The table lists the Fermi velocity, density of states near the Fermi level and formation energy of 7 crystals of space group P4/mmm, calculated with PBEsol in GPAW 26.7.0. Of the quantities shown, the mean atomic mass is the one set by the formula alone.

| crystal | mean Fermi velocity (×10⁵ m/s) | DOS within 0.2 eV of the Fermi level (states/eV per atom) | formation energy (eV/atom) | mean atomic mass (u) |
|---|---|---|---|---|
| CdSnSe2 | 7.329 | 0.202 | -0.4485 | 97 |
| Al2CoW | 4.205 | 0.527 | -0.2427 | 74 |
| VZn2Au | 3.920 | 0.603 | -0.0730 | 95 |
| CdFeO2 | 3.565 | 0.508 | -0.9020 | 50 |
| ScTa | 3.460 | 1.184 | 0.2222 | 113 |
| V2MnRu | 3.018 | 0.801 | -0.2852 | 64 |
| Ti2CuPt | 2.803 | 1.146 | -0.4588 | 89 |

- At 7.329 ×10⁵ m/s, the Fermi velocity of CdSnSe2 is the highest in the set, and at 2.803 ×10⁵ m/s, that of Ti2CuPt is the lowest.
- As the Fermi velocity increases, the density of states near the Fermi level mostly decreases.
- Compare Al2CoW with CdFeO2: the Fermi velocity is 4.205 ×10⁵ m/s against 3.565 ×10⁵ m/s, while the density of states near the Fermi level is 0.527 states/eV per atom against 0.508 states/eV per atom, so Al2CoW has the higher density of states near the Fermi level despite the higher Fermi velocity.